Calculated minimum direct gaps for crystals of four elements

The table below lists the minimum direct gaps of 9 crystals of four elements, calculated with PBEsol in Quantum ESPRESSO. Unlike the other columns, the mean atomic mass comes from the formula alone and not from the calculations.

```
crystal      structure  mean atomic mass (u)  minimum direct gap (eV)
ZnCd4Te3Se2       Imm2                 105.6                     0.48
Zn3CdTeSe3          Cm                  84.1                     0.30
Sr6GeCO2          Imm2                  64.2                     0.74
Sr3TiSnO7         I4mm                  45.1                     2.30
Sr2MgMoO6        Fm-3m                  39.1                     2.17
SiGeSn2O8           C2                  38.8                     2.67
KNaZrN2          P-4m2                  36.3                     1.77
MgZnGe2O6           R3                  33.1                     3.10
Na2Li2SO           R3m                  18.0                     2.25
```

No crystal here exceeds MgZnGe2O6 in minimum direct gap, and none falls below Zn3CdTeSe3, whose value of 0.30 eV compares with 3.10 eV for MgZnGe2O6. Crystals with a higher mean atomic mass tend to have a smaller minimum direct gap, though the trend is not strict. Among the crystals that break the pattern are Sr3TiSnO7 and KNaZrN2, where a higher mean atomic mass for Sr3TiSnO7 (45.1 u against 36.3 u) goes with a larger minimum direct gap (2.30 eV against 1.77 eV). Another departure from the trend appears with SiGeSn2O8 and Na2Li2SO. Although the mean atomic mass of SiGeSn2O8 is higher (38.8 u compared with 18.0 u for Na2Li2SO), its minimum direct gap (2.67 eV) is larger than that of Na2Li2SO (2.25 eV). Separating out the 6 crystals that contain oxygen gives a mean minimum direct gap of 2.21 eV for that group and 0.85 eV for the remainder.